Table of maximum atomic spin moment and density of states near the Fermi level for point defects in crystals that contain niobium

The values in the table are computed ones: the maximum atomic spin moment and density of states near the Fermi level of 11 point defects in crystals that contain niobium, from r2SCAN runs in the unnamed plane-wave code. We did not relax the structures with the same method. They had been relaxed with PBEsol before these calculations.

| crystal | crystal structure | defect | max. spin moment of an atom (μB) | DOS within 0.4 eV of the Fermi level (states/eV per atom) |
|---|---|---|---|---|
| TaNbCo8Mo2 | P3m1 | Cr-doped, cell of 36 atoms | 2.7 | 1.154 |
| NbCoCu | Imma | 25% Mn | 3.6 | 0.864 |
| NbVC2 | P-6m2 | N-doped, cell of 36 atoms | 0.7 | 0.505 |
| NbMnC | Pnc2 | N-doped, cell of 24 atoms | 2.6 | 0.476 |
| NbVIr2O8 | Pmmm | Cl-doped, cell of 24 atoms | 0.9 | 0.384 |
| Ti3NbCN3 | R3m | Mn-doped, cell of 32 atoms | 3.6 | 0.364 |
| Nb4VSe8 | P6_3/mmc | Se vacancy (3-fold site), cell of 25 atoms | 1.9 | 0.333 |
| NbVO4 | P2_1 | O vacancy (site 3 of 4), cell of 35 atoms | 1.5 | 0.286 |
| Sr2NbRuO6 | I4/m | O vacancy (6-fold site), cell of 29 atoms | 0.9 | 0.257 |
| Nb3CrS6 | P6_322 | Nb vacancy (site 1 of 2), cell of 39 atoms | 2.7 | 0.187 |
| Nb2VWO8 | Cmm2 | Nb vacancy (site 2 of 2), cell of 23 atoms | 1.2 | 0.130 |

The density of states near the Fermi level does not follow the maximum atomic spin moment in any clear way across these crystals.